Calculated mean nearest-neighbour distance and surface energy of films that contain oxygen

For 8 films that contain oxygen we calculated the mean nearest-neighbour distance and surface energy with SevenNet-l3i5, running SevenNet 0.13.0, and the results are summarised below.

```
crystal       crystal structure    film  mean nearest-neighbour distance (Å)  surface energy (J/m²)
TiVO4(100)                I-4m2   7.5 Å                                1.846                   0.55
GeO2(100)                rutile   6.6 Å                                1.867                   0.78
HfSiO4(001)              P2_1/c   7.5 Å                                1.798                   1.11
Th2CeO6(001)               Immm  17.5 Å                                2.347                   1.16
YScO3(11-20)                R3c   8.3 Å                                2.097                   1.17
Ge2N2O(010)              Cmc2_1   5.8 Å                                1.765                   1.58
SnO2(001)              P4_2/mnm   4.8 Å                                1.995                   1.91
SiO2(001)                rutile   8.1 Å                                1.709                   2.42
```

Of these crystals, Th2CeO6(001) has the largest mean nearest-neighbour distance, at 2.347 Å, whilst SiO2(001) has the smallest mean nearest-neighbour distance, at 1.709 Å. In this table there is no clear relation between mean nearest-neighbour distance and surface energy.